## Computed formation energy and density of states near the Fermi level of crystals that contain ruthenium

Below are calculated formation energy and density of states near the Fermi level for 10 crystals that contain ruthenium. The calculations used PBE and ran in GPAW 26.7.0. One column needs no calculation. The mean atomic mass comes straight from the formula.

| crystal | formation energy (eV/atom) | DOS within 0.2 eV of the Fermi level (states/eV per atom) | mean atomic mass (u) |
|---|---|---|---|
| Pd3RuSi2Ge2 (Pm) | −0.48 | 0.326 | 78 |
| TiAlNiRu (P4mm) | −0.65 | 0.378 | 59 |
| AlCu2Ru (F-43m) | −0.15 | 0.389 | 64 |
| Na4PtRuSb4 (C2/m) | −0.25 | 0.405 | 88 |
| LiZn2Ru (Heusler) | −0.10 | 0.438 | 60 |
| VRuO4 (Cmmm) | −1.64 | 0.628 | 36 |
| CoRuH3 (Cmcm) | 0.23 | 0.705 | 33 |
| HgRuP2 (R3m) | 0.12 | 0.793 | 91 |
| Ir2Ru (CdI2 type) | −0.02 | 0.919 | 162 |
| Co2RhRu (Cm) | 0.10 | 1.295 | 80 |

The formation energy and the density of states near the Fermi level tend to rise together. Where the formation energy is higher, the density of states near the Fermi level is usually higher too. Not every crystal fits. AlCu2Ru has a higher formation energy than VRuO4, −0.15 eV/atom against −1.64 eV/atom. Yet its density of states near the Fermi level is lower, 0.389 states/eV per atom against 0.628 states/eV per atom. Co2RhRu has the highest density of states near the Fermi level in the table, at 1.295 states/eV per atom. Pd3RuSi2Ge2 has the lowest, at 0.326 states/eV per atom.